Listed are 9 crystals that contain selenium with their formation energy and minimum direct gap, as calculated with r2SCAN in the unnamed plane-wave code.

| crystal | formation energy (eV/atom) | minimum direct gap (eV) |
|---|---|---|
| Ag2SnTe2Se (Cmc2_1) | -0.1914 | 0.2 |
| InHgPSe (R3m) | -0.3335 | 0.2 |
| Pb2TeSe (P3m1) | -0.4430 | 1.3 |
| Be4Se3S5 (P1) | -0.4835 | 1.1 |
| Ag2SeO4 (Fddd) | -0.5402 | 1.1 |
| Cd2SeS (P4/nmm) | -0.6943 | 1.1 |
| Zn3TeSeS (Imm2) | -0.7601 | 1.6 |
| Cd6Se5S (R3) | -0.7720 | 1.2 |
| MgSe (wurtzite) | -1.4721 | 3.4 |

The formation energy ranges from -1.4721 eV/atom for MgSe to -0.1914 eV/atom for Ag2SnTe2Se. Minimum direct gap and formation energy tend to move in opposite directions, a larger minimum direct gap mostly going with a lower formation energy. The tendency does not hold for Pb2TeSe and Cd2SeS: the minimum direct gap of Pb2TeSe is larger (1.3 eV against 1.1 eV), while its formation energy is higher (-0.4430 eV/atom against -0.6943 eV/atom).